# Formation energy and elastic constant C33 for a set of crystals that contain strontium

I run HSE06 calculations in the unnamed code for 7 crystals that contain strontium, and the table shows the resulting formation energy and elastic constant C33.

\begin{tabular}{lrrr}
\hline
crystal & structure & formation energy (eV/atom) & C33 (GPa) \\
\hline
SrPdGe3 & I4mm & -0.5863 & 116 \\
Sr2Ti2O5 & P4/mmm & -2.9923 & 166 \\
Sr2NiCuAs2 & P-6m2 & -0.8890 & 101 \\
BaSr2CaSb2O & I4mm & -1.6893 & 46 \\
SrNiF6 & R-3m & -2.5817 & 142 \\
SrMnWO6 & P312 & -2.3003 & 123 \\
Sr2NiCuSb2 & P-6m2 & -0.7813 & 77 \\
\hline
\end{tabular}

I see a tendency for the formation energy to be lower in crystals whose elastic constant C33 is higher. SrPdGe3 and BaSr2CaSb2O go against this: SrPdGe3 has the higher elastic constant C33 (116 GPa against 46 GPa), yet its formation energy is higher, −0.5863 eV/atom against −1.6893 eV/atom. The elastic constant C33 is highest for Sr2Ti2O5, at 166 GPa, and lowest for BaSr2CaSb2O, at 46 GPa.